We consider 6 films with (11-20) faces that contain oxygen. Their band gap, ionisation energy and electron affinity were calculated at the PBE+D3(BJ) level with VASP 6.6.1 and are listed in the table. All structures used here were relaxed beforehand with PBEsol.

| crystal | crystal structure | film | band gap (eV) | ionisation energy (eV) | electron affinity (eV) |
|---|---|---|---|---|---|
| LaAgO2(11-20) | R-3m | 3.8 Å | 2.779 | 4.6 | 1.845 |
| La2SO2(11-20) | P-3m1 | 8.0 Å | 2.560 | 4.2 | 1.629 |
| MgZnO2(11-20) | P3m1 | 9.8 Å | 2.114 | 5.7 | 3.562 |
| AlInO3(11-20) | R3c | 10.3 Å | 1.894 | 6.6 | 4.702 |
| InGaZnO4(11-20) | R3m | 8.3 Å | 1.435 | 6.0 | 4.605 |
| InCuO2(11-20) | R-3m | 9.9 Å | 0.309 | 4.5 | 4.220 |

- Of all entries, LaAgO2(11-20) shows the largest band gap and InCuO2(11-20) the smallest, at 2.779 eV and 0.309 eV respectively.
- As a rule, though not without exceptions, the crystals with the larger electron affinities show the smaller band gaps.
- Compared with InCuO2(11-20), AlInO3(11-20) has a larger electron affinity (4.702 eV versus 4.220 eV) but a band gap that is larger (1.894 eV versus 0.309 eV), contrary to the general tendency.